Calculations with PBEsol in VASP gave the change in volume per atom and substitution energy for 7 point defects in crystals that contain nickel, which are tabulated below.

| crystal | crystal structure | defect | change in volume (%) | substitution energy (eV) |
|---|---|---|---|---|
| Co2NiRuSi8 | P4/mmm | Ga-doped, cell of 24 atoms | 3.9 | 2.37 |
| Ni3Sn2S2 | R-3m | Te-doped, cell of 28 atoms | 2.2 | 1.18 |
| Al6Ni2IrRu3 | P4mm | Zn-doped, cell of 24 atoms | 1.6 | 1.18 |
| ZnAl4Ni | I422 | Mn-doped, cell of 24 atoms | 0.3 | 1.03 |
| CoNi3Si8 | Pmmm | Mn-doped, cell of 24 atoms | 0.0 | 0.34 |
| NiPtSi | Imm2 | Co-doped, +3% biaxial strain in the (110) plane, cell of 24 atoms | -0.2 | 0.10 |
| NiCuAgSn | F-43m | Al-doped, cell of 32 atoms | -1.4 | -0.43 |

The extremes of the change in volume per atom were 3.9 % for Ga-doped Co2NiRuSi8 and -1.4 % for Al-doped NiCuAgSn. The substitution energy tended to rise with the change in volume per atom. Defect energies were computed for neutral defects, taking the pure elements as the reservoir for exchanged atoms.